The table below lists the change in volume per atom and distance to the site's neighbours of 15 germanium-doped crystals, all calculated with PET-OMAD-S in UPET 0.3.1.

| crystal | crystal structure | defect | change in volume (%) | mean distance to neighbours (Å) |
|---|---|---|---|---|
| ScAlN2 | C2/m | Ge-doped, cell of 24 atoms | 1.07 | 2.120 |
| KGa3 | F222 | Ge-doped, cell of 24 atoms | 0.85 | 2.706 |
| Nb4AsP3 | Cm | Ge-doped, +1% biaxial strain in the (001) plane, cell of 24 atoms | 0.66 | 2.587 |
| AlGaSbAs | R3m | Ge-doped, cell of 28 atoms | 0.45 | 2.571 |
| AlCuPt2 | P4/mmm | Ge-doped, cell of 32 atoms | 0.38 | 2.700 |
| Al3Ni | Pmmm | Ge-doped, cell of 32 atoms | 0.28 | 2.745 |
| Ag | hcp | Ge-doped, cell of 36 atoms | 0.11 | 2.865 |
| AlGa2Sb2P | P3m1 | Ge-doped, cell of 24 atoms | 0.11 | 2.637 |
| AlGaIn2P4 | Cm | Ge-doped, −2% biaxial strain in the (001) plane, cell of 32 atoms | 0.09 | 2.344 |
| GaInSbAs | R3m | Ge-doped, cell of 28 atoms | −0.57 | 2.530 |
| TiNbAlC | P-6m2 | Ge-doped, +0.5% biaxial strain in the (0001) plane, cell of 32 atoms | −0.70 | 2.938 |
| Ta3Sb | Pm-3n | Ge-doped, cell of 32 atoms | −0.84 | 2.878 |
| In7Sb3As4 | C2 | Ge-doped, cell of 28 atoms | −1.33 | 2.612 |
| SnTe | rock salt | Ge-doped, cell of 32 atoms | −2.34 | 2.931 |
| ZrO2 | rutile | Ge-doped, cell of 24 atoms | −3.28 | 1.947 |

The change in volume per atom ranges from −3.28 % for Ge-doped ZrO2 up to 1.07 % for Ge-doped ScAlN2. In this table there is no clear relation between the distance to the site's neighbours and the change in volume per atom. Compare Ge-doped Nb4AsP3 and Ge-doped In7Sb3As4: their distances to the site's neighbours are almost equal, at 2.587 Å and 2.612 Å, whereas their changes in volume per atom differ markedly, at 0.66 % and −1.33 %. The 7 crystals that contain aluminium have a mean change in volume per atom of 0.24 %, the others a mean of −0.84 %.